Calculations with mBJ in VASP 6.6.1 gave the median optical transition energy and extinction coefficient at 193 nm shown below for 9 crystals that contain silicon. Structures: relaxed in advance with HSE06, not with the method used for these values.

```
crystal            structure  median optical transition energy (eV)  extinction coefficient at 193 nm
SiGeO4                   I-4                                 15.701                             0.000
MgSiO3                   R-3                                 15.811                             0.000
ZnSiN2                Pna2_1                                 10.493                             0.302
SiC              zinc blende                                  8.330                             0.639
SiC                     P3m1                                  8.425                             0.719
GeSiO3      cubic perovskite                                  7.114                             1.593
CdCu2SiTe4             I-42m                                  3.979                             1.981
CdCu2SiTe4              Ama2                                  3.941                             2.130
FeSi                   P2_13                                  2.120                             2.332
```

MgSiO3 has the highest median optical transition energy in the table, 15.811 eV, and FeSi the lowest, 2.120 eV. Sorting by extinction coefficient at 193 nm shows a tendency: a higher extinction coefficient at 193 nm is usually paired with a lower median optical transition energy. The tendency does not hold for SiC (P3m1) and SiC (zinc blende). Although SiC (P3m1) has the higher extinction coefficient at 193 nm, 0.719 against 0.639, its median optical transition energy of 8.425 eV is higher than the 8.330 eV of SiC (zinc blende). For the 3 crystals that contain oxygen, the mean median optical transition energy is 12.875 eV, compared with 6.215 eV for the others.